# Calculated change in volume per atom and distance to the site's neighbours of cadmium-doped crystals that contain nitrogen

For 14 cadmium-doped crystals that contain nitrogen, the change in volume per atom and distance to the site's neighbours were calculated with PET-OMat-S, using UPET, and are collected in the table that follows.

```
crystal     crystal structure                                                              defect  change in volume (%)  mean distance to neighbours (Å)
B6Sb5N                   P31m                                          Cd-doped, cell of 36 atoms                 4.273                           2.1120
AlGaB2N4                  R3m                                          Cd-doped, cell of 32 atoms                 2.439                           2.0840
AlGaIn2N4                 I-4                                          Cd-doped, cell of 32 atoms                 2.411                           2.2281
GaAlN2                   P3m1                                          Cd-doped, cell of 36 atoms                 2.303                           2.1924
GaN                  wurtzite                                          Cd-doped, cell of 36 atoms                 2.199                           2.2080
AlGa2PN2                   Cm                                          Cd-doped, cell of 24 atoms                 1.858                           2.3313
Sc5GaN6                  C2/m                                          Cd-doped, cell of 24 atoms                 1.857                           2.3686
Ga3AlN4                  P3m1  Cd-doped, +3% biaxial strain in the (0001) plane, cell of 32 atoms                 1.341                           2.1917
YScN2                    P3m1                                          Cd-doped, cell of 36 atoms                 1.233                           2.4768
LuSc3N4                  R-3m                                          Cd-doped, cell of 32 atoms                 1.122                           2.4005
Sc5In3N8                   Cm                                          Cd-doped, cell of 32 atoms                 0.309                           2.3972
AlGa3In4N8                 Cm                                          Cd-doped, cell of 32 atoms                 0.247                           2.2456
AlIn2BN4                  I-4                                          Cd-doped, cell of 40 atoms                 0.103                           2.2957
YScAlN3                  P3m1                                          Cd-doped, cell of 24 atoms                −0.884                           2.4163
```

Among these crystals, Cd-doped B6Sb5N has the largest change in volume per atom and Cd-doped YScAlN3 the smallest. In most cases, the crystals whose distance to the site's neighbours is larger are those whose change in volume per atom is smaller. Consider, as a counterexample, Cd-doped YScN2 and Cd-doped AlIn2BN4. The distance to the site's neighbours is 2.4768 Å for Cd-doped YScN2 and 2.2957 Å for Cd-doped AlIn2BN4, whereas the change in volume per atom is 1.233 % and 0.103 %, so the change in volume per atom of Cd-doped YScN2 is larger despite its larger distance to the site's neighbours. Grouping the table, we obtain a mean change in volume per atom of 0.727 % for the 5 crystals that contain scandium and of 1.908 % for all others.